# Results for films that contain tantalum: work function, density of states near the Fermi level and surface energy

The work function, density of states near the Fermi level and surface energy given here for 9 films that contain tantalum were obtained by calculation, with r2SCAN as the method and GPAW as the code.

| crystal | crystal structure | film | work function (eV) | DOS within 0.2 eV of the Fermi level (states/eV per atom) | surface energy (J/m²) |
|---|---|---|---|---|---|
| TaMoC2(11-20) | P-6m2 | 5.9 Å | 4.16 | 0.7 | 3.09 |
| TaC(110) | zinc blende | 10.2 Å | 3.99 | 0.4 | 2.40 |
| TaNiB2(001) | Pnma | 12.2 Å | 4.87 | 0.5 | 3.13 |
| TaAg(001) | P4/nmm | 12.1 Å | 4.66 | 1.1 | 4.08 |
| Ta2MoCN2(010) | Amm2 | 9.1 Å | 4.50 | 0.5 | 3.58 |
| HfTa2C3(001) | I4/mmm | 20.2 Å | 3.52 | 0.3 | 1.74 |
| TiTaC2(110) | P4/mmm | 8.8 Å | 3.79 | 0.2 | 1.65 |
| TaNbP2(010) | Pmm2 | 8.3 Å | 4.70 | 0.5 | 2.84 |
| HfTaC2(11-20) | R-3m | 8.0 Å | 3.64 | 0.3 | 3.62 |

Comparing the columns shows that a larger work function mostly accompanies a higher density of states near the Fermi level, even if the pattern has exceptions. Not every pair fits the tendency. The density of states near the Fermi level of TaMoC2(11-20) (0.7 states/eV per atom) is higher than that of TaNiB2(001) (0.5 states/eV per atom), but the work function of TaMoC2(11-20), 4.16 eV, is smaller than the 4.87 eV found for TaNiB2(001). If the crystals that contain carbon are taken separately, their 6 values of work function average 3.93 eV, whereas the others average 4.74 eV.